The numbers below are calculated, not measured. They give maximum atomic spin moments for 11 crystals that contain manganese, from WC runs in Quantum ESPRESSO. I didn't relax the structures with the method used here. They had been relaxed with PBEsol beforehand. The mean atomic mass is not a result of the runs. It comes from the formula.

| crystal | mean atomic mass (u) | max. spin moment of an atom (μB) |
|---|---|---|
| MnPd (CsCl type) | 81 | 3.89 |
| MnFe2Pd4Pt5 (Pmm2) | 131 | 3.74 |
| MnCoPdPt (P4mm) | 104 | 3.65 |
| MnPtO3 (R3c) | 60 | 3.44 |
| SrLiMnAs2 (I-4m2) | 60 | 3.40 |
| MgMn2Co (F-43m) | 48 | 3.21 |
| NaMnO2 (P-1) | 27 | 3.04 |
| MnFeCo4Ni2 (P3m1) | 58 | 2.32 |
| LiMg2Mn3O8 (R3m) | 25 | 2.20 |
| LiMgMn3ZnO8 (R3m) | 28 | 2.19 |
| Mn6Fe3Si2Ge (P-3m1) | 52 | 2.13 |

Maximum atomic spin moment and mean atomic mass tend to go together. Where the maximum atomic spin moment is larger, the mean atomic mass is usually higher too. Mn6Fe3Si2Ge and NaMnO2 are a counterexample. With 3.04 μB against 2.13 μB, NaMnO2 has the larger maximum atomic spin moment. But its mean atomic mass is lower: 27 u, against 52 u for Mn6Fe3Si2Ge. There is a further exception in MgMn2Co and MnFeCo4Ni2. MgMn2Co has the larger maximum atomic spin moment (3.21 μB against 2.32 μB), but its mean atomic mass of 48 u is lower than the 58 u of MnFeCo4Ni2. Of all these crystals, MnPd has the largest maximum atomic spin moment and Mn6Fe3Si2Ge the smallest. The values are 3.89 μB and 2.13 μB. Of these crystals, 3 contain palladium. Their mean maximum atomic spin moment is 3.76 μB, against 2.74 μB for the rest.